# Calculated band gap, surface energy and ionisation energy of films that contain cadmium

Here we look at 6 films that contain cadmium. Their band gap, surface energy and ionisation energy were calculated in GPAW with r2SCAN, and the table below shows the results.

| crystal | crystal structure | film | band gap (eV) | surface energy (J/m²) | ionisation energy (eV) |
|---|---|---|---|---|---|
| BaCd2P2(10-11) | P-3m1 | 3.4 Å | 1.558 | 0.51 | 3.97 |
| CdPb2S3(100) | Immm | 8.0 Å | 1.631 | 0.42 | 4.83 |
| ZnBeCdSe3(11-20) | P3m1 | 5.9 Å | 2.466 | 0.35 | 6.05 |
| MgCdAsCl(11-20) | P3m1 | 6.6 Å | 0.979 | 0.33 | 5.23 |
| ZnCdTe2(100) | Pmn2_1 | 9.0 Å | 2.270 | 0.23 | 5.65 |
| Cd2PCl(11-20) | R3m | 4.3 Å | 2.244 | 0.22 | 5.85 |

As for the surface energy, the two ends of the range are marked by BaCd2P2(10-11) with 0.51 J/m² and by Cd2PCl(11-20) with 0.22 J/m². If you plot the surface energy against the ionisation energy, most points follow a falling trend, so a higher ionisation energy usually means a lower surface energy. Contrary to this tendency, ZnBeCdSe3(11-20) has a higher ionisation energy than ZnCdTe2(100) (6.05 eV against 5.65 eV), while its surface energy is higher (0.35 J/m² against 0.23 J/m²).